### Table of formation energy and volume per atom: crystals of two elements

Below are formation energy and volume per atom for 13 crystals of two elements. The values come from PET-MAD-S 1.6 calculations run in UPET.

```
crystal           formation energy (eV/atom)  volume per atom (Å³)
Rb3Bi (Fm-3m)                         −0.472                 44.93
AlSb (P4_2/mnm)                       −0.187                 30.92
CdAs2 (I4_122)                        −0.137                 25.57
CdCl2 (Pnnm)                          −1.353                 24.94
MgSc2 (P6_3/mmc)                       0.054                 24.55
CaGa2 (I4_1/amd)                      −0.572                 22.49
SiGe5 (Imm2)                           0.002                 22.40
SiGe (C2/c)                           −0.001                 21.40
Si3Sn (C2)                             0.301                 21.25
HfS (wurtzite)                        −1.129                 20.26
YAl3 (P6_3/mmc)                       −0.467                 19.57
PtRu3 (Imm2)                           0.042                 13.93
Li2Pt (P6/mmm)                        −0.558                 13.34
```

Across these crystals, formation energy does not follow volume per atom in any clear way. 0.301 eV/atom for Si3Sn is the highest formation energy listed. The lowest is −1.353 eV/atom, for CdCl2.